The table below lists the maximum atomic spin moment and maximum gap near the Fermi level of 9 point defects in crystals that contain zinc, as calculated with PBE in GPAW 26.7.0.

| crystal | crystal structure | defect | max. spin moment of an atom (μB) | max. gap near the Fermi level (eV) |
|---|---|---|---|---|
| Zn6TeS5 | P3m1 | Sb-doped, cell of 36 atoms | 0.3 | 0.30 |
| MgZn2CdO4 | Pm | Ag-doped, cell of 32 atoms | 0.3 | 0.40 |
| K4ZnAs2 | R-3m | K vacancy (9-fold site), cell of 27 atoms | 0.1 | 0.73 |
| ZnCdSn2O6 | R3 | Cd vacancy, cell of 39 atoms | 0.1 | 1.25 |
| ZnF2 | rutile | 25% Ag, +1.6% biaxial strain in the (001) plane | 0.6 | 2.07 |
| Zn2SiGeN4 | Pc | Zn vacancy (site 1 of 2), cell of 31 atoms | 0.1 | 2.19 |
| TiZnO3 | Pna2_1 | Al-doped, cell of 40 atoms | 0.1 | 2.78 |
| ZnSiO3 | R32 | Zn vacancy, cell of 39 atoms | 0.1 | 3.03 |
| Mg3ZnF8 | Pmmm | Mg vacancy (site 3 of 3), cell of 35 atoms | 0.3 | 5.53 |

The largest maximum gap near the Fermi level in this set belongs to the Mg vacancy in Mg3ZnF8 (5.53 eV), and the smallest maximum gap near the Fermi level belongs to Sb-doped Zn6TeS5 (0.30 eV). Sorting the table by maximum atomic spin moment does not bring the maximum gap near the Fermi level into any recognisable order.